**Calculated lattice parameter a, density of states near the Fermi level and density of crystals of space group P6/mmm that contain mercury**

This table gives calculated lattice parameter a, density of states near the Fermi level and density for 10 crystals of space group P6/mmm that contain mercury. The method is PBEsol, and the program is VASP. The mean atomic mass in the table follows from the formula alone and needs no calculation.

```
crystal	a (Å)	DOS within 0.2 eV of the Fermi level (states/eV per atom)	mean atomic mass (u)	density (g/cm³)
SrHg2	4.9747	0.630	163	9.72
CaHg2	4.9032	0.491	147	9.91
NaHg2	5.0626	0.318	141	10.05
LiHg2	4.8611	0.302	136	10.90
CaHg5	5.7682	0.378	174	11.40
YHg2	4.8476	0.583	163	11.74
CdHg2	5.1496	0.318	171	12.38
LaHg5	5.8038	0.466	190	12.74
Hg2Pb	5.0736	0.344	203	13.30
Hg	5.2479	0.204	201	13.66
```

As a rule, though not without exceptions, a higher mean atomic mass goes with a larger lattice parameter a in this table. Compare Hg2Pb with CaHg5: a higher mean atomic mass for Hg2Pb (203 u against 174 u) comes with a smaller lattice parameter a (5.0736 Å against 5.7682 Å).

Another exception: YHg2 has a higher mean atomic mass than NaHg2 (163 u against 141 u), yet its lattice parameter a is smaller, 4.8476 Å compared with 5.0626 Å. LaHg5 has the largest lattice parameter a in the table, 5.8038 Å, and YHg2 has the smallest, at 4.8476 Å.